Molybdenum-doped crystals: computed distance to the site's neighbours and change in volume per atom

This memo covers 11 molybdenum-doped crystals. For each one the table gives distance to the site's neighbours and change in volume per atom, as calculated with GFN1-xTB in tblite.

| crystal | crystal structure | defect | mean distance to neighbours (Å) | change in volume (%) |
|---|---|---|---|---|
| VC | rock salt | Mo-doped, cell of 32 atoms | 2.119 | 0.21 |
| Ti2CN | R-3m | Mo-doped, cell of 28 atoms | 2.169 | −0.11 |
| Ti2N | I4_1/amd | Mo-doped, cell of 30 atoms | 2.311 | 0.01 |
| WS3 | ReO3 type | Mo-doped, cell of 32 atoms | 2.331 | −0.19 |
| InAs | zinc blende | Mo-doped, cell of 32 atoms | 2.379 | −1.82 |
| W4TeS7 | P3m1 | Mo-doped, cell of 36 atoms | 2.440 | 0.15 |
| WS2 | P6_3/mmc | Mo-doped, +2.4% biaxial strain in the (0001) plane, cell of 24 atoms | 2.448 | −0.09 |
| W4Se7S | P3m1 | Mo-doped, cell of 36 atoms | 2.501 | 0.29 |
| WSeS | P-6m2 | Mo-doped, cell of 36 atoms | 2.535 | 0.04 |
| Nb | bcc | Mo-doped, cell of 32 atoms | 2.851 | −0.68 |
| Ti | hcp | Mo-doped, cell of 36 atoms | 2.946 | 0.17 |

The distance to the site's neighbours is largest for Mo-doped Ti, at 2.946 Å, and smallest for Mo-doped VC, at 2.119 Å. We could not find any clear link between change in volume per atom and distance to the site's neighbours in these results.